**Effective electron masses of crystals that contain tellurium**

For 17 crystals that contain tellurium, the effective electron masses were calculated with r2SCAN using GPAW 26.7.0 and are given below. Relaxation of the crystal structures had been carried out with rev-vdW-DF2 before these calculations. Unlike the other columns, the mean atomic mass is derived directly from the formula rather than calculated.

| crystal | structure | mean atomic mass (u) | electron mass (mₑ) |
|---|---|---|---|
| GeSnTeSe | Pmc2_1 | 99 | 0.18 |
| Pb4Te2SeS | Pm | 149 | 0.17 |
| Sn4Te2SeS | Pm | 105 | 0.21 |
| Lu2Ge2Te5 | P-3m1 | 126 | 0.60 |
| WMo3Te6S2 | Pm | 108 | 0.62 |
| ScGe2SbTe5 | P3m1 | 106 | 0.19 |
| Y2Ge2Te5 | P-3m1 | 107 | 0.61 |
| Ge4TeSeS2 | Cm | 70 | 0.24 |
| Sc2MnGeTe5 | P3m1 | 95 | 0.56 |
| Pb8Te2Se5S | Pm | 146 | 0.22 |
| MoTeSe | Pm | 101 | 0.67 |
| WMoTe4 | P-6m2 | 132 | 0.48 |
| Ge4TeSeS2 | Pm | 70 | 0.32 |
| MoTe2 | P6_3/mmc | 117 | 0.50 |
| GeBi4Te7 | P-3m1 | 150 | 0.13 |
| Ge4TeSe3 | P4mm | 82 | 0.18 |
| WMoTe2Se2 | P-6m2 | 115 | 0.47 |

With 0.67 mₑ, the effective electron mass of MoTeSe is the largest in the table. That of GeBi4Te7, 0.13 mₑ, is the smallest. No clear relation between the mean atomic mass and the effective electron mass is apparent in this table. Although the mean atomic mass is almost equal for Sn4Te2SeS (105 u) and Y2Ge2Te5 (107 u), the effective electron mass differs markedly, being 0.21 mₑ and 0.61 mₑ respectively.

Whether each of these crystals can actually be made is not established by such calculations. Some of them are known only on paper.